**Table of effective hole mass and band gap: crystals that contain nitrogen**

CP2K 2026.2 calculations with LDA gave the effective hole mass and band gap of the 7 crystals that contain nitrogen set out in the table. These runs used structures relaxed previously with PBEsol. The mean atomic mass given in the table is simply taken from the formula of each crystal.

| crystal | structure | mean atomic mass (u) | hole mass (mₑ) | band gap (eV) |
|---|---|---|---|---|
| Mg2SiSnN4 | I-4 | 31.4 | 1.042 | 2.4 |
| ScAlGa2N4 | P-42m | 33.4 | 1.585 | 2.5 |
| Mg2Ge2N3Cl3 | R3 | 34.2 | 0.952 | 1.7 |
| YAlGa2N4 | P-42m | 38.9 | 1.202 | 1.5 |
| YSc4InN6 | C2/m | 39.0 | 0.469 | 0.7 |
| ScGaInN3 | P3m1 | 45.3 | 0.657 | 1.4 |
| YInN2 | P2_1/m | 57.9 | 0.760 | 0.7 |

There is a general tendency in the table for a larger effective hole mass to go with a larger band gap, although it does not hold for every pair. Compare YAlGa2N4 and Mg2SiSnN4. Although YAlGa2N4 has the larger effective hole mass (1.202 mₑ, with 1.042 mₑ for Mg2SiSnN4), its band gap is smaller, at 1.5 eV against 2.4 eV. Expect the LDA band gaps to fall short of measured values, as they usually do.